The table below lists the density and volume per atom of 11 crystals of space group Fm-3m, which I calculated with PBE in VASP 6.6.1. Mean atomic mass is taken from the formula and is not an output of the runs. PBE usually gives volumes slightly larger than measured, so the densities here are likely slightly too low.

| crystal | density (g/cm³) | mean atomic mass (u) | volume per atom (Å³) |
|---|---|---|---|
| Ge3I | 6.13 | 86 | 23.35 |
| Ba3Mo | 5.57 | 127 | 37.89 |
| Ti3Br | 5.32 | 56 | 17.43 |
| TaAg2Br6 | 5.30 | 97 | 30.47 |
| YCu6ClO8 | 5.25 | 40 | 12.54 |
| CaLa3 | 4.93 | 114 | 38.50 |
| Li6Tl2B | 4.83 | 51 | 17.61 |
| LiPS3 | 2.32 | 27 | 19.22 |
| ZnBH6 | 2.22 | 10 | 7.70 |
| RbB3H3 | 2.02 | 17 | 14.21 |
| K3Eu | 1.69 | 67 | 66.01 |

Sorting by volume per atom roughly sorts by mean atomic mass too, since larger volumes per atom tend to come with higher mean atomic masses. LiPS3 and Ti3Br go against this. LiPS3 has the larger volume per atom of the two, 19.22 Å³ compared with 17.43 Å³, but its mean atomic mass, 27 u, is lower than the 56 u of Ti3Br. Mean volume per atom: 13.17 Å³ for the 3 crystals that contain boron, 30.68 Å³ for the others.